## Results for crystals that contain oxygen: volume per atom and band gap

Listed here are the volume per atom and band gap of 12 crystals that contain oxygen. Each value was computed with r2SCAN in VASP.

| crystal | structure | volume per atom (Å³) | band gap (eV) |
|---|---|---|---|
| TaWO4 | Pmmm | 11.450 | 0.000 |
| Na2MoO3 | C2/m | 11.064 | 0.000 |
| CdPdO2 | P4/mmm | 12.449 | 0.000 |
| BaSrCo2O6 | P4/mmm | 11.496 | 0.000 |
| MgCdCo2O4 | Pm | 12.838 | 0.000 |
| HgSbAsO6 | P312 | 12.439 | 1.136 |
| Sr3HfTiO7 | I4mm | 13.842 | 2.294 |
| KYSn2O6 | Fm-3m | 13.063 | 2.489 |
| ZrSnO4 | Pmmm | 12.547 | 2.593 |
| CaTa2Bi2O9 | I4/mmm | 13.319 | 2.624 |
| TiO2 | P6_422 | 19.792 | 3.873 |
| TaPO5 | C2/c | 12.673 | 4.140 |

In general, the larger the volume per atom, the larger the band gap. Not every pair fits. For Sr3HfTiO7 the volume per atom is 13.842 Å³, for TaPO5 it is 12.673 Å³, so Sr3HfTiO7 has the larger volume per atom. Its band gap, 2.294 eV, is still smaller than that of TaPO5, 4.140 eV.